The following 16 crystals that contain indium are listed with their minimum direct gaps, as calculated with LAK in the program VASP. The geometries come from an earlier relaxation with r2SCAN. The column for mean atomic mass is derived from the formula rather than from the calculations.

<table>
<tr><th>crystal</th><th>structure</th><th>mean atomic mass (u)</th><th>minimum direct gap (eV)</th></tr>
<tr><td>Al5InP6</td><td>P3m1</td><td>36.30</td><td>2.5</td></tr>
<tr><td>Sc4InN5</td><td>I4/m</td><td>36.47</td><td>2.0</td></tr>
<tr><td>InHO2</td><td>Pmn2_1</td><td>36.96</td><td>2.8</td></tr>
<tr><td>Sc2Ga2InN5</td><td>R3m</td><td>41.42</td><td>2.8</td></tr>
<tr><td>YSc3In4N8</td><td>P3m1</td><td>49.69</td><td>1.6</td></tr>
<tr><td>Al3In2AsP4</td><td>R3m</td><td>50.94</td><td>2.6</td></tr>
<tr><td>GaInN2</td><td>I-42d</td><td>53.14</td><td>1.1</td></tr>
<tr><td>GaInN2</td><td>Pna2_1</td><td>53.14</td><td>1.3</td></tr>
<tr><td>NbInCS</td><td>R3m</td><td>62.95</td><td>1.0</td></tr>
<tr><td>CsRbIn2Cl6</td><td>F-43m</td><td>66.07</td><td>2.5</td></tr>
<tr><td>GaIn3S4</td><td>I-42m</td><td>67.80</td><td>0.6</td></tr>
<tr><td>GaIn4P5</td><td>Imm2</td><td>68.39</td><td>1.7</td></tr>
<tr><td>Ba3In2S3O3</td><td>Imm2</td><td>71.44</td><td>1.5</td></tr>
<tr><td>MgInAsSe</td><td>R3m</td><td>73.25</td><td>1.4</td></tr>
<tr><td>Ga5InSbAs5</td><td>P3m1</td><td>79.98</td><td>0.4</td></tr>
<tr><td>InCuSe2</td><td>I-42d</td><td>84.08</td><td>0.4</td></tr>
</table>

The mean atomic mass does not settle the minimum direct gap, as GaIn3S4 and GaIn4P5 show. Their mean atomic mass is close (67.80 u against 68.39 u), while their minimum direct gap is 0.6 eV against 1.7 eV. There is a tendency for the minimum direct gap to be smaller where the mean atomic mass is higher. One counterexample is GaIn4P5, whose mean atomic mass of 68.39 u is higher than that of GaInN2 (I-42d) (53.14 u), although its minimum direct gap, 1.7 eV, is larger than the 1.1 eV of GaInN2 (I-42d).